Using TPSS as implemented in VASP 6.6.1, the minimum direct gap, effective hole mass and effective electron mass were computed for 11 crystals that contain antimony. The table summarizes these values. The atomic positions and cell shapes were optimized in advance with another method, PBEsol.

```
crystal       structure  minimum direct gap (eV)  hole mass (mₑ)  electron mass (mₑ)
Li2TaSbO6            R3                     3.70           2.140                0.70
LaSb3O8              Cm                     2.44           2.126                1.40
Li3SbO4          Pmn2_1                     2.94           1.196                0.53
AgSbO2             C2/m                     1.86           0.998                0.72
Al7SbAs5P           R3m                     0.98           0.298                0.33
B3SbAsP            Imm2                     0.50           0.238                0.33
Rb2LuYMg8Sb8       C2/m                     0.54           0.206                0.28
AlGaSbP            Pmm2                     0.48           0.181                0.15
GaB2Sb2As          Imm2                     1.15           0.163                0.29
InBSbP              R3m                     0.67           0.159                0.31
Ga5SbAs2P2        I-4m2                     0.66           0.128                0.06
```

Crystals with a larger effective electron mass tend to have a larger minimum direct gap as well, although the relation is not strict. Not every pair follows this rule. With 0.33 mₑ against 0.29 mₑ, B3SbAsP has a larger effective electron mass than GaB2Sb2As, but its minimum direct gap is smaller: 0.50 eV compared with 1.15 eV.